## The formation energy, mean nearest-neighbour distance and density of crystals of space group P-3m1

The table below lists the formation energy, mean nearest-neighbour distance and density of 11 crystals of space group P-3m1. All values were calculated with rev-vdW-DF2 in VASP.

```
crystal,formation energy (eV/atom),mean nearest-neighbour distance (Å),density (g/cm³)
TiTaNbC3,-0.76,2.203,9.10
HfVS4,-1.31,2.458,5.06
Pt2MoSe6,-0.34,2.542,8.42
VTeSe,-0.50,2.561,6.26
ZrPt2Se6,-0.71,2.587,7.91
TiSnSe4,-0.71,2.651,5.56
GeSnSe4,-0.21,2.674,5.74
BiS,-0.38,2.845,7.29
Au2Ge2Te5,-0.05,2.902,8.44
Ga2GeSb2Te7,-0.14,2.925,6.43
Cd2Bi2Te5,-0.19,2.984,7.00
```

The formation energy ranges from -1.31 eV/atom for HfVS4 to -0.05 eV/atom for Au2Ge2Te5. On the whole, the crystals with the larger mean nearest-neighbour distance are also those with the higher formation energy. TiSnSe4 and Pt2MoSe6 form an exception. The mean nearest-neighbour distance of TiSnSe4 (2.651 Å) is larger than that of Pt2MoSe6 (2.542 Å). Even so, the formation energy of TiSnSe4 (-0.71 eV/atom) is lower than that of Pt2MoSe6 (-0.34 eV/atom). Averaged over the 3 crystals that contain germanium, the formation energy is -0.13 eV/atom. For the remaining crystals the mean is -0.61 eV/atom.